## Computed mean nearest-neighbour distance and density of selected crystals that contain bismuth

Listed here are 12 crystals that contain bismuth with their mean nearest-neighbour distance and density. The values were calculated with PET-OMat-S, using UPET 0.3.1. Unlike the other columns, the mean atomic mass comes from the formula rather than from the calculations.

| crystal | structure | mean nearest-neighbour distance (Å) | density (g/cm³) | mean atomic mass (u) |
|---|---|---|---|---|
| BiVO4 | I4_1/a | 1.87 | 6.814 | 53.99 |
| Sr2TaBiO6 | Pmm2 | 2.11 | 6.320 | 66.12 |
| AgBiP2Se6 | P2_1 | 2.31 | 4.803 | 85.26 |
| PbBiClO2 | Cmcm | 2.51 | 7.832 | 96.73 |
| CaZn2BiAs | P3m1 | 2.73 | 6.086 | 90.95 |
| V3Al3BiSb2 | C2 | 2.75 | 7.240 | 76.25 |
| Si3Bi | Im-3m | 2.77 | 5.735 | 73.31 |
| Bi2Se3 | Pnma | 2.80 | 7.173 | 130.97 |
| PtBi2 | P31m | 2.82 | 12.406 | 204.35 |
| Na2LaBiSb | P4/nmm | 3.06 | 5.508 | 103.13 |
| AuBi | P4/mmm | 3.15 | 13.988 | 202.97 |
| BaSrBi | Imm2 | 3.54 | 5.511 | 144.64 |

At one end of the range stands BaSrBi, with a mean nearest-neighbour distance of 3.54 Å. At the other stands BiVO4, with 1.87 Å. On the whole, the mean atomic mass is higher where the mean nearest-neighbour distance is larger.

One exception is Si3Bi: its mean nearest-neighbour distance of 2.77 Å is larger than the 2.51 Å of PbBiClO2, but its mean atomic mass, 73.31 u, is lower than that of PbBiClO2, 96.73 u. Close agreement in mean nearest-neighbour distance between Bi2Se3 and PtBi2 (2.80 Å against 2.82 Å) is not matched in mean atomic mass, where the values are 130.97 u and 204.35 u.